Calculated lattice parameters a of crystals of space group F-43m that contain lead

For 12 crystals of space group F-43m that contain lead, the table gives the lattice parameters a as calculated with PBEsol in Quantum ESPRESSO 7.5. Unlike the other columns, the mean atomic mass follows directly from the formula.

| crystal | mean atomic mass (u) | a (Å) |
|---|---|---|
| Si4GePbN8 | 36.0 | 8.123 |
| KCaNbPbO6 | 47.5 | 8.183 |
| LaTiAlPbO6 | 51.7 | 7.694 |
| SrZrVPbO6 | 53.3 | 7.962 |
| SrHfNbPbO6 | 66.2 | 8.135 |
| Li2CuPb | 71.2 | 6.353 |
| Li2CdPb | 83.4 | 6.859 |
| Mg2CdPb | 92.1 | 7.257 |
| MnNiRhPb | 105.9 | 6.207 |
| Zn2CdPb | 112.6 | 6.937 |
| CdAg2Pb | 133.8 | 6.929 |
| NaInPtPb | 135.0 | 6.873 |

In general, the lattice parameter a is smaller for crystals whose mean atomic mass is higher. Compared with Li2CuPb, Zn2CdPb has the higher mean atomic mass (112.6 u against 71.2 u), yet its lattice parameter a is larger, at 6.937 Å against 6.353 Å. The same holds for NaInPtPb and MnNiRhPb: although the mean atomic mass of NaInPtPb (135.0 u) is higher than that of MnNiRhPb (105.9 u), the lattice parameter a of NaInPtPb (6.873 Å) is larger than that of MnNiRhPb (6.207 Å). The mean lattice parameter a is 7.994 Å for the 4 crystals that contain oxygen and 6.942 Å for the others. Among these crystals, KCaNbPbO6 has the largest lattice parameter a, at 8.183 Å, and MnNiRhPb the smallest lattice parameter a, at 6.207 Å.